Calculated outward shift of the neighbours and maximum shift of a host atom of germanium vacancies in crystals that contain tin

For 11 germanium vacancies in crystals that contain tin, the outward shift of the neighbours and maximum shift of a host atom were calculated with PBEsol in VASP 6.6.1, and the results are collected in the table.

```
crystal       crystal structure                                                defect  mean outward shift of neighbours (Å)  max. shift of a host atom (Å)
Mg2GeSnN4                    Pc                          Ge vacancy, cell of 31 atoms                                   0.2                           0.27
Ge3Sn2Te2Se3                 Cm            Ge vacancy (site 1 of 3), cell of 29 atoms                                   0.0                           0.25
SiGe3Sn2N8                   Pm            Ge vacancy (site 3 of 3), cell of 27 atoms                                   0.0                           0.53
Si2GeSnC2                    Cm                          Ge vacancy, cell of 35 atoms                                  −0.2                           0.46
Si6GeSn                   P-42m                          Ge vacancy, cell of 31 atoms                                  −0.3                           0.57
Si3Ge4Sn3                   R3m  Ge vacancy (next to 3 Ge and 1 Sn), cell of 29 atoms                                  −0.3                           0.77
Ge7Sn3                      R3m            Ge vacancy (site 2 of 7), cell of 29 atoms                                  −0.4                           0.47
Ge9Sn                        Cm            Ge vacancy (site 6 of 9), cell of 29 atoms                                  −0.5                           0.60
Si3Ge5Sn2                   R3m            Ge vacancy (site 5 of 5), cell of 29 atoms                                  −0.5                           2.17
GeSn                       P3m1            Ge vacancy (site 2 of 3), cell of 23 atoms                                  −0.5                           2.00
Si5Ge3Sn4                    Cm  Ge vacancy (next to 3 Si and 1 Sn), cell of 35 atoms                                  −0.6                           2.30
```

Among these crystals, the maximum shift of a host atom is largest for the Ge vacancy in Si5Ge3Sn4 and smallest for the Ge vacancy in Ge3Sn2Te2Se3, at 2.30 Å and 0.25 Å respectively. There is a tendency for the outward shift of the neighbours to be smaller where the maximum shift of a host atom is larger. The Ge vacancy in SiGe3Sn2N8 and the Ge vacancy in Si2GeSnC2 go against this tendency. The maximum shift of a host atom of the Ge vacancy in SiGe3Sn2N8 is larger (0.53 Å against 0.46 Å), while its outward shift of the neighbours is larger: 0.0 Å against −0.2 Å.